**Band gaps of crystals that contain antimony**

We calculated the band gaps of 10 crystals that contain antimony. The method was r2SCAN. The calculations ran in the unnamed plane-wave code. The atomic positions and cells had already been relaxed with LDA. The mean atomic mass was not calculated. It is taken from the formula.

| crystal | structure | mean atomic mass (u) | band gap (eV) |
|---|---|---|---|
| CdAuSb | P4/nmm | 143.7 | 0.000 |
| AgAuSb | P4/nmm | 142.2 | 0.000 |
| MnAuSb | P4/nmm | 124.6 | 0.000 |
| AlGa4In3Sb8 | R3m | 101.5 | 0.204 |
| Ga4B2Sb5P | P1 | 78.4 | 0.265 |
| AlGa2InSb4 | Pm | 96.0 | 0.356 |
| Ga2BSbP2 | P1 | 55.7 | 0.543 |
| Ga2BSb3 | Cc | 85.9 | 0.604 |
| Al3Ga4InSb8 | R3m | 90.5 | 0.627 |
| GaAlSb2 | R3m | 85.1 | 0.835 |

Crystals with a higher mean atomic mass mostly have a smaller band gap. The tendency does not hold for Al3Ga4InSb8 and Ga4B2Sb5P. The mean atomic mass of Al3Ga4InSb8 is 90.5 u, that of Ga4B2Sb5P is 78.4 u. The band gap of Al3Ga4InSb8 is 0.627 eV, that of Ga4B2Sb5P is 0.265 eV, so it is larger for Al3Ga4InSb8. Group the crystals by whether they contain gallium. There are 7 that do, with a mean band gap of 0.491 eV. The others have a mean band gap of 0.000 eV.